For 10 crystals of space group R-3c, the minimum direct gaps given below were calculated with AM05 using VASP. All structures were taken after a relaxation with PBEsol. The mean atomic mass is not a result of the calculations. It follows from the formula.

```json
[
  {"crystal": "GaBr3", "minimum direct gap (eV)": 0.81, "mean atomic mass (u)": 77.36},
  {"crystal": "GaF3", "minimum direct gap (eV)": 5.07, "mean atomic mass (u)": 31.68},
  {"crystal": "ScAlO3", "minimum direct gap (eV)": 3.99, "mean atomic mass (u)": 23.99},
  {"crystal": "GaBO3", "minimum direct gap (eV)": 4.26, "mean atomic mass (u)": 25.71},
  {"crystal": "ScBO3", "minimum direct gap (eV)": 4.25, "mean atomic mass (u)": 20.75},
  {"crystal": "Al2S3", "minimum direct gap (eV)": 2.72, "mean atomic mass (u)": 30.03},
  {"crystal": "GaCl3", "minimum direct gap (eV)": 1.83, "mean atomic mass (u)": 44.02},
  {"crystal": "AlBO3", "minimum direct gap (eV)": 5.93, "mean atomic mass (u)": 17.16},
  {"crystal": "LiTaO3", "minimum direct gap (eV)": 3.29, "mean atomic mass (u)": 47.18},
  {"crystal": "Ga2S3", "minimum direct gap (eV)": 0.73, "mean atomic mass (u)": 47.13}
]
```

Among these crystals, Ga2S3 has the smallest minimum direct gap, 0.73 eV, while that of AlBO3 is largest, 5.93 eV. A higher mean atomic mass tends to go with a smaller minimum direct gap in this table. GaF3 and ScAlO3 go against this tendency: GaF3 has the higher mean atomic mass (31.68 u against 23.99 u), yet its minimum direct gap, 5.07 eV, is larger than that of ScAlO3, 3.99 eV. Along GaF3 5.07 eV, GaCl3 1.83 eV, GaBr3 0.81 eV, where one element is replaced by the next in its group, the minimum direct gap drops step by step. LiTaO3 and Ga2S3 show that a similar mean atomic mass need not mean a similar minimum direct gap. The mean atomic masses are 47.18 u and 47.13 u, the minimum direct gaps 3.29 eV and 0.73 eV. The 3 crystals that contain boron have a mean minimum direct gap of 4.81 eV, the others one of 2.63 eV.